Net spin moment per atom and band gap in sheets that contain sulfur

With r2SCAN in the unnamed code, we calculate the net spin moment per atom and band gap of 7 sheets that contain sulfur and list them below. The calculations start from crystal structures that PBE+D3(BJ) has already relaxed.

```json
[
  {"crystal": "MgTiP2S6", "form": "single layer", "net moment per atom (μB)": 0.20, "band gap (eV)": 0.429},
  {"crystal": "VSnS4", "form": "3 layers", "net moment per atom (μB)": 0.15, "band gap (eV)": 0.000},
  {"crystal": "MnS2", "form": "parallel, S over Mn", "net moment per atom (μB)": 1.00, "band gap (eV)": 0.163},
  {"crystal": "Cr2MoS6", "form": "2 layers", "net moment per atom (μB)": 0.33, "band gap (eV)": 0.000},
  {"crystal": "NiPS3", "form": "single layer", "net moment per atom (μB)": 0.40, "band gap (eV)": 0.814},
  {"crystal": "HfVS4", "form": "single layer", "net moment per atom (μB)": 0.17, "band gap (eV)": 0.000},
  {"crystal": "NbVSnS6", "form": "2 layers", "net moment per atom (μB)": 0.19, "band gap (eV)": 0.000}
]
```

On the whole, the crystals with the larger band gap also have the larger net spin moment per atom. The tendency fails for MgTiP2S6 against MnS2: the band gap of MgTiP2S6 is larger (0.429 eV versus 0.163 eV), and still its net spin moment per atom is smaller (0.20 μB versus 1.00 μB). MnS2 has the largest net spin moment per atom in the table, 1.00 μB, and VSnS4 has the smallest net spin moment per atom, 0.15 μB.